### Computed work function and density of states near the Fermi level for films that contain aluminium

The table below lists the work function and density of states near the Fermi level of 12 films that contain aluminium, as calculated with revPBE in SIESTA. The structures used here had previously been relaxed with PBEsol.

| crystal | crystal structure | film | work function (eV) | DOS within 0.2 eV of the Fermi level (states/eV per atom) |
|---|---|---|---|---|
| Zr2AlN3(001) | I4/mmm | 20.0 Å | 0.64 | 0.3 |
| Al4CuRh(100) | I422 | 12.0 Å | 3.98 | 0.4 |
| AlCu(10-10) | R-3m | 4.8 Å | 4.14 | 0.5 |
| Al2CoNi(010) | Pmc2_1 | 4.9 Å | 3.48 | 0.5 |
| Al2CuIr(10-10) | P6_3mc | 3.6 Å | 4.10 | 0.5 |
| Al5Ru3Ge(10-10) | – | 15 Å, Ge at the surface | 4.26 | 0.6 |
| Hf6Al2CN(110) | C2/m | 12.7 Å | 2.71 | 0.7 |
| NbAlMo(11-20) | P3m1 | 11.3 Å | 4.01 | 0.7 |
| Mn2ZnAl(110) | P4/mmm | 7.7 Å | 3.97 | 0.8 |
| TiAl2Co2(110) | I4mm | 7.9 Å | 4.15 | 0.9 |
| AlCo(10-10) | R-3m | 3.9 Å | 3.93 | 1.0 |
| V2Al5(100) | P4/mbm | 4.5 Å | 3.74 | 1.4 |

The highest density of states near the Fermi level in the table was that of V2Al5(100) (1.4 states/eV per atom), and the lowest was that of Zr2AlN3(001) (0.3 states/eV per atom). The density of states near the Fermi level and the work function did not appear to be related in any clear way for these crystals. A mean density of states near the Fermi level of 0.5 states/eV per atom was found for the 3 crystals that contain copper, against 0.8 states/eV per atom for the rest.